### Band gap and lattice parameter a of crystals of space group P4/mmm that contain oxygen

Each row gives the band gap and lattice parameter a of one of 7 crystals of space group P4/mmm that contain oxygen, as calculated with PBEsol in the unnamed code.

```
crystal    band gap (eV)   a (Å)
CeSnO4              0.60  3.7212
Ti2AlAuO6           0.00  3.7942
GdBi2ClO4           0.79  3.8672
K2TaNbO6            1.58  3.9859
Ba2NbGaO6           0.64  4.0136
Ba2HfTiO6           1.86  4.0814
Ba2ZrSnO6           3.36  5.8539
```

The tendency is clear but not strict: a larger lattice parameter a usually means a larger band gap. Compare Ti2AlAuO6 with CeSnO4: lattice parameter a 3.7942 Å against 3.7212 Å, band gap 0.00 eV against 0.60 eV. The lattice parameter a of Ti2AlAuO6 is larger, yet its band gap is smaller. Of all entries, Ba2ZrSnO6 has the largest band gap, at 3.36 eV, and Ti2AlAuO6 the smallest, at 0.00 eV.

With PBEsol, calculated band gaps tend to fall below measured values.